## Point defects in crystals that contain vanadium: outward shift of the neighbours and maximum shift of a host atom

The table lists the outward shift of the neighbours and maximum shift of a host atom of 17 point defects in crystals that contain vanadium. All values were calculated with PET-OMAD-S in UPET.

```
crystal,crystal structure,defect,mean outward shift of neighbours (Å),max. shift of a host atom (Å)
ZrV2,cubic Laves,"Zr-on-V antisite, cell of 24 atoms",0.1,0.10
Ta2VN3,P3,"V vacancy (6-fold site), cell of 35 atoms",0.1,0.10
Ti2VCN2,P3m1,"Ti vacancy (next to 6 N), cell of 23 atoms",0.1,0.13
VMoN2,P-3m1,"V vacancy, cell of 35 atoms",0.1,0.15
VW2N3,P-6m2,"W-on-V antisite, cell of 24 atoms",0.0,0.04
V3Si,Pm-3n,"V-on-Si antisite, cell of 32 atoms",0.0,0.01
TaNb3VN5,P3m1,"N vacancy (site 4 of 5), cell of 39 atoms",0.0,0.03
Ta2NbVO10,Pm,"Nb-on-Ta antisite (site 1 of 2), cell of 28 atoms",0.0,0.02
VWN2,Imm2,"N vacancy, cell of 31 atoms",0.0,0.03
Ta3V3B4,P2/m,"Ta vacancy (12-fold site), cell of 29 atoms",0.0,0.09
VB2,P6/mmm,"V vacancy, cell of 23 atoms",0.0,0.03
TaVN,P4/nmm,"V-on-Ta antisite, cell of 24 atoms",0.0,0.03
V3Mo5,Im-3m,"Mo vacancy (next to 8 Mo), cell of 31 atoms",0.0,0.03
Ti5V3Si8,Cmmm,"Ti vacancy (site 1 of 3), cell of 31 atoms",0.0,0.21
TaNb3V2C6,C2/m,"V-on-Nb antisite (site 1 of 2), cell of 36 atoms",-0.1,0.06
V2H,I4_1/amd,"V vacancy, cell of 23 atoms",-0.1,0.20
V3Al3N8,P-6,"N vacancy (next to 3 Al), cell of 27 atoms",-0.1,0.10
```

Across the table, the outward shift of the neighbours does not predict the maximum shift of a host atom in any clear way.